The table lists formation energy and mean nearest-neighbour distance for 13 crystals that contain carbon, calculated with PET-OMat-S in UPET 0.3.1. Mean atomic masses are taken from the formulas, not from the calculations.

```
crystal	formation energy (eV/atom)	mean nearest-neighbour distance (Å)	mean atomic mass (u)
Hf3Al2Pb3C2 (P-4m2)	0.311	2.4874	123.5
Ge3Sn4C (Amm2)	0.363	2.4634	88.1
Ta2NbC3 (P-6m2)	-0.429	2.1454	81.8
HfNb2C3 (Immm)	-0.701	2.2693	66.7
SrAs2C (R-3m)	0.146	2.1405	62.4
LaZn3C2 (P6/mmm)	0.653	2.4255	59.8
HfSiCN (R3m)	-0.398	2.0885	58.1
NbC (WC type)	-0.136	2.2848	52.5
Sn3C5 (P-43m)	1.082	1.8454	52.0
VMoC2 (P-3m1)	-0.154	2.1433	42.7
Si5GeSnC3 (Cm)	0.260	2.0085	36.8
TiCrAlC (P6_3mc)	-0.479	2.1830	34.7
CaAl2C2 (P-3m1)	-0.266	2.1935	23.6
```

Formation energy: maximum 1.082 eV/atom (Sn3C5), minimum -0.701 eV/atom (HfNb2C3). No clear connection between mean atomic mass and formation energy is apparent here. The 3 crystals that contain tin have a mean formation energy of 0.568 eV/atom, the others one of -0.145 eV/atom. For NbC and Sn3C5, mean atomic mass is almost the same (52.5 u, 52.0 u), while formation energy is clearly not (-0.136 eV/atom, 1.082 eV/atom).